**Effective hole mass and band gap for a set of crystals of space group I4mm**

Listed here are 12 crystals of space group I4mm with their effective hole mass and band gap, each obtained from a PBEsol calculation in Quantum ESPRESSO.

<table>
<tr><th>crystal</th><th>hole mass (mₑ)</th><th>band gap (eV)</th></tr>
<tr><td>SrLaGaO4</td><td>2.258</td><td>3.27</td></tr>
<tr><td>CaLaAlO4</td><td>1.405</td><td>3.02</td></tr>
<tr><td>Sr3HfTiO7</td><td>1.395</td><td>1.87</td></tr>
<tr><td>BaLaAlO4</td><td>1.231</td><td>2.69</td></tr>
<tr><td>MgTi2PbO6</td><td>0.739</td><td>2.06</td></tr>
<tr><td>HfTiGe2O6</td><td>0.635</td><td>1.49</td></tr>
<tr><td>Hg2IBr</td><td>0.632</td><td>1.44</td></tr>
<tr><td>TiSnPb2O6</td><td>0.612</td><td>2.44</td></tr>
<tr><td>HfTiPb2O6</td><td>0.500</td><td>2.25</td></tr>
<tr><td>HfTiSn2O6</td><td>0.465</td><td>1.44</td></tr>
<tr><td>Ca4SbPO</td><td>0.330</td><td>1.07</td></tr>
<tr><td>ScAlGaN3</td><td>0.318</td><td>0.73</td></tr>
</table>

- At 2.258 mₑ, the effective hole mass of SrLaGaO4 is the largest in the set, while ScAlGaN3 comes lowest with 0.318 mₑ.
- With some exceptions, the crystals whose band gap is larger also show a larger effective hole mass.
- Against this trend, TiSnPb2O6 has a larger band gap than Sr3HfTiO7 (2.44 eV and 1.87 eV), but its effective hole mass of 0.612 mₑ is smaller than the 1.395 mₑ of Sr3HfTiO7.
- For HfTiGe2O6 0.635 mₑ, HfTiSn2O6 0.465 mₑ, HfTiPb2O6 0.500 mₑ, the effective hole mass goes up at some steps and down at others as one element moves down its group.

Some of these crystals exist only on paper, and calculations like these do not tell whether all of them can be made.